Sheets that contain antimony: calculated minimum direct gap, layer spacing and mean nearest-neighbour distance

For 11 sheets that contain antimony, the minimum direct gap, layer spacing and mean nearest-neighbour distance were obtained from PBE+D3(BJ) calculations in GPAW 26.7.0 and are collected in the following table.

| crystal | form | minimum direct gap (eV) | layer spacing (Å) | mean nearest-neighbour distance (Å) |
|---|---|---|---|---|
| Sb2Te2Se | turned 180°, Se over Te | 0.4 | 10.90 | 2.942 |
| BiSb5Te6Se3 | 2 layers | 0.5 | 9.87 | 2.979 |
| SbAsTeSe2 | 2 layers | 0.5 | 9.38 | 2.773 |
| BiSbS3 | 3 layers | 0.5 | 9.14 | 2.734 |
| BiSbTe2Se | turned 180°, Te over Sb | 0.5 | 10.05 | 3.007 |
| InSbTe2Se | 3 layers | 0.6 | 9.62 | 2.924 |
| SbAsTe2S | 3 layers | 0.6 | 9.51 | 2.825 |
| YBi2SbS6 | 2 layers | 1.1 | 9.11 | 2.672 |
| GaSbSe2S | turned 180°, Se over S | 1.2 | 9.86 | 2.625 |
| Sb2IBrO2 | 2 layers | 1.7 | 8.67 | 2.583 |
| SbI3 | 2 layers | 2.1 | 6.87 | 3.026 |

In most cases, the minimum direct gap is smaller where the layer spacing is larger. Contrary to this tendency, GaSbSe2S has a larger layer spacing than BiSbS3 (9.86 Å against 9.14 Å), while its minimum direct gap is larger (1.2 eV against 0.5 eV). A further exception is found for InSbTe2Se and SbAsTeSe2. Although the layer spacing of InSbTe2Se is larger (9.62 Å against 9.38 Å), its minimum direct gap is larger (0.6 eV against 0.5 eV). For BiSb5Te6Se3 and GaSbSe2S, the layer spacing is practically identical, at 9.87 Å and 9.86 Å, whereas the minimum direct gap differs markedly, at 0.5 eV and 1.2 eV.